The table lists the shear modulus, maximum zone-centre phonon frequency without LO shift, elastic constant C33 and elastic constant C12 of 18 crystals that contain nitrogen, which we calculate with PET-OMAD-S in UPET 0.3.1.

```
crystal,structure,shear modulus (GPa),"max. phonon at Γ, no LO shift (cm⁻¹)",C33 (GPa),C12 (GPa)
BaSrIN,R3m,20.8,325,70.7,25
AlIn2AsN2,I-4m2,28.2,552,126.5,95
YHfN2,R-3m,149.8,558,349.8,96
HfTaN,P31m,118.0,569,376.1,133
Hf3CN,R3m,102.9,586,329.4,83
Ti2MoN3,I4/mmm,119.5,587,544.6,289
YGaN2,P-4m2,30.1,591,177.7,71
HfTaCN,P4/mmm,152.4,606,576.7,245
Ta2Nb2VN5,P-6m2,201.9,624,719.8,174
HfN,NiAs type,152.7,634,485.2,161
NaTaN2,R-3m,92.9,664,190.4,93
Ti2NbCN2,P3m1,161.3,667,443.1,146
NbW2CN2,P-6m2,203.7,694,708.1,208
YSc2Al2N5,R3m,136.4,706,460.0,118
ScAl2In2N5,I-4m2,64.8,709,203.9,73
AlIn4N5,R3m,55.1,737,270.5,99
SiGe4SnN8,R3m,156.2,905,555.7,141
B5As2P2N,R3m,85.7,975,406.5,156
```

A higher elastic constant C12 tends to go with a higher elastic constant C33 in this set. One exception involves AlIn2AsN2 and ScAl2In2N5. The elastic constant C12 of AlIn2AsN2 is higher (95 GPa against 73 GPa), but its elastic constant C33 is lower (126.5 GPa against 203.9 GPa). The comparison of Ti2MoN3 with Ta2Nb2VN5 gives a further exception. With 289 GPa against 174 GPa, Ti2MoN3 has the higher elastic constant C12, while its elastic constant C33 of 544.6 GPa is lower than the 719.8 GPa of Ta2Nb2VN5.